Calculations with SevenNet-l3i5+D3(BJ) in SevenNet provide the density and elastic constant C11 of the 16 crystals of space group R3m gathered in the table below.

```
crystal     density (g/cm³)  C11 (GPa)
LuScNi2Sb2            8.411     174.39
MgCd4O5               5.823     132.60
Zn3Cd2Te5             5.709      63.15
In2CS                 5.493     142.26
ZnCdSe2               5.439      74.46
Cd2AsI                5.438      52.78
BiSb3S6               5.415      86.46
MoS2                  5.108     198.77
AlGaSbAs              4.789     101.36
Cs2PbI3Cl3            4.599      19.16
Cs2HfI3Cl3            4.422      18.55
Cs2GeI3Cl3            4.181      22.02
Mg2SbI                3.711      45.59
KNbS3                 3.288      81.52
TeCO                  3.252      11.93
CSO                   1.581       7.09
```

Comparing the elastic constant C11 with the density, one finds that the two mostly rise together, a higher elastic constant C11 going with a higher density in most of the table. A departure from this tendency is seen for MoS2 and Zn3Cd2Te5. Of the two, MoS2 has the higher elastic constant C11, 198.77 GPa compared with 63.15 GPa, whereas its density, 5.108 g/cm³, is lower than the 5.709 g/cm³ of Zn3Cd2Te5. The tendency is broken as well by KNbS3 and Cs2PbI3Cl3. Of the two, KNbS3 has the higher elastic constant C11 (81.52 GPa against 19.16 GPa), whereas its density is lower: 3.288 g/cm³ for KNbS3 and 4.599 g/cm³ for Cs2PbI3Cl3. Grouping the crystals shows a mean elastic constant C11 of 19.91 GPa for the 3 that contain chlorine, set against 90.18 GPa for all the others. The highest elastic constant C11 in the table belongs to MoS2 and the lowest to CSO, the two values being 198.77 GPa and 7.09 GPa.